Computed outward shift of the neighbours and maximum shift of a host atom in point defects in crystals that contain arsenic

All outward shift of the neighbours and maximum shift of a host atom values in the following table come from PBE calculations in VASP. The table covers 9 point defects in crystals that contain arsenic.

\begin{tabular}{lrrrr}
\hline
crystal & crystal structure & defect & mean outward shift of neighbours (Å) & max. shift of a host atom (Å) \\
\hline
AlGa2In2As5 & R3m & In-on-Ga antisite (site 2 of 2), cell of 30 atoms & 0.13 & 0.14 \\
AlGa4As5 & R3m & Ga-on-As antisite (site 1 of 5), cell of 30 atoms & 0.00 & 0.05 \\
AlGa2As2P & P3m1 & Al-on-As antisite (next to 3 Al and 1 Ga), cell of 24 atoms & 0.08 & 0.10 \\
BAs & zinc blende & B vacancy, cell of 53 atoms & -0.03 & 0.03 \\
FeAs2 & Pnnm & Fe vacancy, cell of 23 atoms & -0.04 & 0.10 \\
Al3SbAs2 & Imm2 & As-on-Al antisite (next to 2 As and 2 Sb), cell of 30 atoms & 0.12 & 0.18 \\
AlBAs2 & P-4m2 & As-on-Al antisite, cell of 32 atoms & 0.13 & 0.14 \\
GaInAsP & I2\_12\_12\_1 & P-on-Ga antisite, cell of 32 atoms & -0.02 & 0.07 \\
InAs & zinc blende & As-on-In antisite, cell of 32 atoms & -0.03 & 0.03 \\
\hline
\end{tabular}

As a rule, where the outward shift of the neighbours is larger, the maximum shift of a host atom is larger too. Compare the Ga-on-As antisite in AlGa4As5 with the Fe vacancy in FeAs2: with outward shift of the neighbours values of 0.00 Å and -0.04 Å, the outward shift of the neighbours of the Ga-on-As antisite in AlGa4As5 is larger. Its maximum shift of a host atom, however, is smaller, at 0.05 Å against 0.10 Å. If I take only the 5 crystals that contain aluminium, the mean outward shift of the neighbours is 0.09 Å. Without them it is -0.03 Å.